# Crystals of space group P-43m: reflectance at 589 nm and band gap from calculation

Using VASP, the reflectance at 589 nm and band gap of the 6 crystals of space group P-43m collected in this table were computed with r2SCAN.

\begin{tabular}{lrr}
\hline
crystal & reflectance at 589 nm (\%) & band gap (eV) \\
\hline
Mg3ZnS4 & 13.67 & 3.59 \\
ScGa3N4 & 18.86 & 2.76 \\
Sc3GaN4 & 20.50 & 2.40 \\
Mg7CdSi4 & 46.67 & 0.00 \\
MgCd7Si4 & 56.44 & 0.00 \\
Li8Al3GaRh4 & 68.74 & 0.00 \\
\hline
\end{tabular}

Moving to entries with a higher reflectance at 589 nm, one usually finds that the band gap is smaller.